Films with (100) faces: electron affinity and surface energy

We calculated electron affinity and surface energy for 14 films with (100) faces. The runs used PBE in VASP. Results are in the table.

```
crystal,crystal structure,film,electron affinity (eV),surface energy (J/m²)
GeSnO4(100),Pmn2_1,7.7 Å,6.2,1.63
HfTiO4(100),P2_1,14.8 Å,4.9,1.23
BaSrZr2O6(100),I-42m,8.8 Å,2.1,1.05
SnO2(100),I4/m,10.8 Å,6.5,0.76
Al2GaAs3(100),Imm2,8.1 Å,4.1,0.65
TiSiO4(100),Cmmm,15.7 Å,6.6,0.62
Mg2Ti3O8(100),C2/m,9.7 Å,3.0,0.60
ZnSnO3(100),C2/m,6.3 Å,5.6,0.55
Al2Ga2InSb5(100),Imm2,6.7 Å,4.6,0.48
In5Sb2As3(100),Imm2,9.0 Å,4.0,0.38
In5Sb4As(100),I-4m2,7.0 Å,4.3,0.38
TeSe(100),C2,16.5 Å,4.7,0.35
NaCuO2(100),C2/m,11.5 Å,5.2,0.23
Cu3I2Br(100),Imm2,8.5 Å,3.3,0.06
```

The electron affinity does not follow the surface energy in any clear way in this set. The surface energy ranges from 0.06 J/m² for Cu3I2Br(100) to 1.63 J/m² for GeSnO4(100).